**Point defects in crystals that contain oxygen and their calculated maximum shift of a host atom and gap between filled and empty levels**

We list below the maximum shift of a host atom and gap between filled and empty levels of 8 point defects in crystals that contain oxygen. None of these numbers is measured: all come from PBEsol+D3(BJ) calculations run in SIESTA 5.4.2.

| crystal | crystal structure | defect | max. shift of a host atom (Å) | gap between filled and empty levels (eV) |
|---|---|---|---|---|
| Li6PBrO5 | F-43m | O vacancy (4-fold site), cell of 51 atoms | 0.170 | 4.785 |
| La2Sn2O7 | Fd-3m | O vacancy (next to 4 La), cell of 43 atoms | 0.047 | 0.000 |
| MgZnO2 | Pmn2_1 | Mg vacancy, +0.8% biaxial strain in the (001) plane, cell of 31 atoms | 0.296 | 0.000 |
| Si3SnO8 | Cmmm | O vacancy (next to 3 Si), cell of 23 atoms | 0.103 | 2.170 |
| Li2O | antifluorite | Li vacancy, cell of 47 atoms | 0.198 | 0.000 |
| Zn5CdO6 | R3 | O vacancy (site 3 of 4), cell of 23 atoms | 0.364 | 1.297 |
| MgO | Pm-3n | Mg interstitial, cell of 25 atoms | 0.010 | 1.515 |
| LiO | P6_3/mmc | Li vacancy (site 2 of 2), cell of 31 atoms | 0.090 | 0.000 |

The maximum shift of a host atom and the gap between filled and empty levels do not appear to be related in any clear way here.